Below are 11 films with (001) faces that contain nickel. Their surface energy and mean nearest-neighbour distance come from calculations with PET-OMat-S, run in UPET 0.3.1.

| crystal | crystal structure | film | surface energy (J/m²) | mean nearest-neighbour distance (Å) |
|---|---|---|---|---|
| Ni2Cu3(001) | Immm | 12.7 Å | 2.421 | 2.4512 |
| VNiPt(001) | C2/c | 4.3 Å | 1.983 | 2.4571 |
| Fe2Ni(001) | I4/mmm | 11.1 Å | 2.545 | 2.4761 |
| Ni4Pd(001) | C2/m | 10.6 Å | 2.448 | 2.4569 |
| NiS(001) | rock salt | 18.6 Å | 0.202 | 2.2321 |
| TaNi2(001) | I4/mmm | 3.9 Å | 2.380 | 2.5792 |
| NiAs2(001) | Pa-3 | 5.8 Å | 0.667 | 2.2900 |
| NiB(001) | Cmcm | 5.9 Å | 2.404 | 1.9322 |
| FeNi2(001) | I4/mmm | 10.6 Å | 2.304 | 2.4731 |
| Ni3Sn2(001) | Pnma | 12.3 Å | 1.178 | 2.5337 |
| Ni3Pd2(001) | Immm | 13.3 Å | 1.596 | 2.4926 |

Of all the crystals here, TaNi2(001) has the largest mean nearest-neighbour distance, with 2.5792 Å. The smallest mean nearest-neighbour distance is found for NiB(001), with 1.9322 Å. Put the mean nearest-neighbour distance column next to the surface energy column and no pattern appears. In this set there is no clear link between them. The mean nearest-neighbour distance alone does not fix the surface energy. Fe2Ni(001) and Ni3Pd2(001) have a similar mean nearest-neighbour distance, 2.4761 Å and 2.4926 Å, and still a clearly different surface energy, 2.545 J/m² and 1.596 J/m².